Below are 11 crystals with the rock-salt structure that contain nitrogen. Their Debye temperature, elastic constant C44 and mean nearest-neighbour distance come from CHGNet 0.3.0 calculations carried out in the chgnet package.

```
crystal  elastic Debye temperature (K)  C44 (GPa)  mean nearest-neighbour distance (Å)
AlN                             940.38     210.35                                2.032
ScN                             586.51      79.16                                2.261
TiN                             585.50      58.51                                2.124
CrN                             437.59      30.68                                2.080
ZrN                             379.44      45.30                                2.307
InN                             291.95      41.88                                2.363
LaN                             289.78      51.32                                2.648
ThN                             283.18      53.45                                2.586
HfN                             269.78      38.22                                2.266
VN                              232.79       2.30                                2.063
TaN                             126.74       3.15                                2.213
```

A higher Debye temperature tends to go with a higher elastic constant C44 in this table. For CrN and ThN, the Debye temperature is 437.59 K and 283.18 K, and the elastic constant C44 is 30.68 GPa and 53.45 GPa. Here the crystal with the higher Debye temperature has the lower elastic constant C44, against the tendency. Along TiN 58.51 GPa, ZrN 45.30 GPa, HfN 38.22 GPa, where one element is replaced by the next in its group, the elastic constant C44 drops step by step. AlN has the highest elastic constant C44 in the table, 210.35 GPa, and VN the lowest, 2.30 GPa.